## Crystals of space group Fm-3m, computed density, elastic constant C44 and bulk modulus

For 16 crystals of space group Fm-3m, density, elastic constant C44 and bulk modulus were computed. The method was MACE-MPA-0, and the program was MACE. The table shows the results.

```
crystal    density (g/cm³)  C44 (GPa)  bulk modulus (GPa)
FeW3                 16.79        114               275.0
Ni7Ru                 9.34        132               217.0
FeNi7                 8.78        133               206.8
AlFe6SnC2             7.55         98               201.3
BaCaTi2O6             4.92        113               178.8
NaNdZr2O6             5.18         57               167.7
Ba2HfRuO6             7.66         80               166.8
KYHf2O6               6.97         67               163.8
BaSrNb2O6             6.04         55               162.5
Fe3Sn                 8.70         86               161.0
KHf2TiO6              6.49         55               159.8
BaCaZr2O6             5.08         69               155.7
K2TaSbO6              6.07         98               151.3
Ti3Al                 4.36         73               120.4
Cs2SnCl6              3.18          5                 9.1
Cs2PtI6               4.91          5                 8.8
```

Where the density is higher, the bulk modulus is mostly higher too. Compare Fe3Sn and BaCaTi2O6. For Fe3Sn, the density is 8.70 g/cm³, for BaCaTi2O6 it is 4.92 g/cm³. So the density of Fe3Sn is higher. But the bulk modulus of Fe3Sn, 161.0 GPa, is lower than that of BaCaTi2O6, 178.8 GPa. For the 4 crystals that contain iron, the bulk modulus averages 211.0 GPa. For the remaining crystals it averages 138.5 GPa. BaCaTi2O6 and Cs2PtI6 almost match in density (4.92 g/cm³, 4.91 g/cm³). In bulk modulus they differ clearly (178.8 GPa, 8.8 GPa).

Whether all these crystals can be made is not shown by this kind of calculation. Some are known only on paper.